Crystals that contain nickel: transverse speed of sound and volume per atom

Below are transverse speed of sound and volume per atom of 19 crystals that contain nickel. None of the values is measured. They were computed in LAMMPS with MEAM. The formula determines the mean atomic mass. No calculation was involved.

```
crystal       structure  transverse speed of sound (km/s)  volume per atom (Å³)  mean atomic mass (u)
Mn2FeCo3Ni6        Pmm2                              3.02                11.263                    58
MnFeNi2            Pmmm                              2.91                11.600                    57
Fe2Co7Ni           P3m1                              3.10                11.183                    58
FeCoNi6          P4/mmm                              3.24                11.113                    58
MnCoNi6            Amm2                              3.08                11.113                    58
MnFeCo2Ni4         Pmm2                              3.07                11.253                    58
Mn2FeNi5           Pmmm                              2.87                11.444                    57
FeCo2Ni2           C2/m                              3.05                11.219                    58
MnFeNi6          P4/mmm                              3.09                11.265                    58
Ni3Pd          P6_3/mmc                              2.83                12.080                    71
Fe2CoNi            P4mm                              2.82                11.593                    57
NiPd               P4mm                              2.50                13.012                    83
Co2Ni         CdI2 type                              3.16                11.002                    59
NiPd3        Cu3Au type                              2.24                13.988                    94
FeCo2Ni            P3m1                              3.07                11.225                    58
Ni4Pd              R-3m                              2.87                11.912                    68
NiPd             P4/nmm                              2.49                12.960                    83
MnFe2Co2Ni7        Pmmm                              3.16                11.256                    58
FeCo3Ni             R3m                              3.05                11.193                    58
```

The highest transverse speed of sound belongs to FeCoNi6, at 3.24 km/s. The lowest belongs to NiPd3, at 2.24 km/s. The volume per atom and the transverse speed of sound tend to move in opposite directions. Crystals with a larger volume per atom mostly have a lower transverse speed of sound. Not every pair fits. For MnFeNi6, the volume per atom is 11.265 Å³, larger than the 11.219 Å³ of FeCo2Ni2. Its transverse speed of sound of 3.09 km/s is higher than the 3.05 km/s of FeCo2Ni2. Another departure involves MnFe2Co2Ni7 and FeCo3Ni. With 11.256 Å³, MnFe2Co2Ni7 exceeds the 11.193 Å³ of FeCo3Ni in volume per atom. The transverse speed of sound of MnFe2Co2Ni7 still does not follow. At 3.16 km/s, it is higher than the 3.05 km/s of FeCo3Ni. The 5 crystals that contain palladium have a mean transverse speed of sound of 2.59 km/s. The others average 3.05 km/s.